Computed formation energy, maximum zone-centre phonon frequency without LO shift and mean nearest-neighbour distance across crystals that contain thallium

The table below lists the formation energy, maximum zone-centre phonon frequency without LO shift and mean nearest-neighbour distance of 11 crystals that contain thallium. I calculate all values with PBEsol in VASP.

| crystal | structure | formation energy (eV/atom) | max. phonon at Γ, no LO shift (cm⁻¹) | mean nearest-neighbour distance (Å) |
|---|---|---|---|---|
| RbTlO | P4/nmm | −0.83 | 541.95 | 2.3165 |
| TaTl3S4 | I-43m | −0.63 | 421.54 | 2.5846 |
| AlTlAsP | Pmn2_1 | −0.12 | 406.37 | 2.4691 |
| ScTlS2 | P6_3/mmc | −1.40 | 360.13 | 2.7156 |
| GaTlP2 | R3m | −0.04 | 343.64 | 2.4148 |
| AlTlSb2 | P-4m2 | 0.05 | 289.39 | 2.7339 |
| Tl2CdCl4 | I4/mmm | −1.01 | 264.53 | 2.6948 |
| TlPI4 | Cmmm | −0.34 | 255.91 | 2.8535 |
| Tl3AsSe3 | R3m | −0.26 | 233.44 | 2.7187 |
| TlCd2AgSe4 | I-42m | −0.35 | 189.06 | 2.6197 |
| InTlI2 | P4/mmm | −0.63 | 82.73 | 3.5625 |

InTlI2 has the lowest maximum zone-centre phonon frequency without LO shift, 82.73 cm⁻¹, and RbTlO the highest, 541.95 cm⁻¹. As a rule, though not a strict one, a crystal with a larger mean nearest-neighbour distance has a lower maximum zone-centre phonon frequency without LO shift. Compare AlTlSb2 with TlCd2AgSe4. The mean nearest-neighbour distance is 2.7339 Å for AlTlSb2 and 2.6197 Å for TlCd2AgSe4. The maximum zone-centre phonon frequency without LO shift is 289.39 cm⁻¹ and 189.06 cm⁻¹. So AlTlSb2 has the larger mean nearest-neighbour distance and yet the higher maximum zone-centre phonon frequency without LO shift.